This table gives computed gap between filled and empty levels and maximum atomic spin moment for 9 point defects in crystals that contain tungsten. The calculations used r2SCAN as implemented in VASP. We used structures relaxed previously with PBE.

| crystal | crystal structure | defect | gap between filled and empty levels (eV) | max. spin moment of an atom (μB) |
|---|---|---|---|---|
| WMoPb2O8 | I-4 | In-doped, cell of 24 atoms | 0.538 | 0.44 |
| W3MoO12 | P4 | W vacancy (site 2 of 3), cell of 31 atoms | 0.400 | 1.37 |
| W2MoSe3S3 | – | 16.7% I, sheet | 0.114 | 0.67 |
| WO3 | ReO3 type | W vacancy, cell of 31 atoms | 0.000 | 0.78 |
| WMoO6 | P4mm | W vacancy, cell of 31 atoms | 0.000 | 1.68 |
| TiWO5 | Pmc2_1 | O vacancy (site 5 of 5), cell of 27 atoms | 0.000 | 0.58 |
| Ca2WMoO8 | I-4 | Y-doped, cell of 24 atoms | 0.000 | 0.37 |
| Na2WO4 | spinel | Nb-doped, cell of 28 atoms | 0.000 | 0.21 |
| HfWO5 | Pmma | W vacancy, cell of 27 atoms | 0.000 | 0.96 |

Among these crystals, the maximum atomic spin moment is largest for the W vacancy in WMoO6 (1.68 μB). It is smallest for Nb-doped Na2WO4 (0.21 μB). The gap between filled and empty levels and the maximum atomic spin moment show no clear relation in this table.